Table of ionisation energy and effective electron mass for sheets that contain gallium

The table lists the ionisation energy and effective electron mass of 10 sheets that contain gallium, calculated with PBE+D3(BJ) in GPAW 26.7.0.

```
crystal	form	ionisation energy (eV)	electron mass (mₑ)
Ga2TeSe	4 layers	4.722	0.13
GaSe	2 layers	5.459	0.14
GaInSe2	2 layers	5.559	0.15
GaIn3Se4	2 layers	5.572	0.15
GaIn3Se3S	2 layers	5.679	0.17
GaIn2Se3	single layer	5.918	0.17
GaInSeS	2 layers	5.843	0.18
Ga2SeS	single layer	6.049	0.20
GaTeCl	2 layers	6.527	0.33
GaS	4 layers	5.702	0.50
```

The largest effective electron mass belongs to GaS (0.50 mₑ) and the smallest to Ga2TeSe (0.13 mₑ). On the whole, the ionisation energy is higher where the effective electron mass is larger. GaS and GaIn2Se3 go against this: GaS has the larger effective electron mass (0.50 mₑ against 0.17 mₑ), yet its ionisation energy is lower (5.702 eV against 5.918 eV).